Calculated band gaps for 10 crystals of space group R-3. Method PBE0@PBE, program GPAW. Crystal structures were relaxed with r2SCAN before these calculations. The mean atomic mass column comes from the formula, not from the calculations.

```
crystal	mean atomic mass (u)	band gap (eV)
TlSbO3	74.83	4.121
Mg6TeSO12	24.87	5.710
ZnSiO3	28.29	6.707
RbAsF6	34.30	8.999
Mg6WTeO12	32.46	6.030
CdSnO3	55.82	3.415
LiAsO3	25.97	6.529
CsAsF6	40.23	9.133
TlAsF6	49.16	7.023
LiAsF6	24.48	8.982
```

- The largest band gap belongs to CsAsF6 (9.133 eV) and the smallest to CdSnO3 (3.415 eV).
- Mean atomic mass versus band gap: no discernible pattern.
- Averaged over the 6 crystals that contain oxygen, the band gap is 5.419 eV. Over the rest it is 8.534 eV.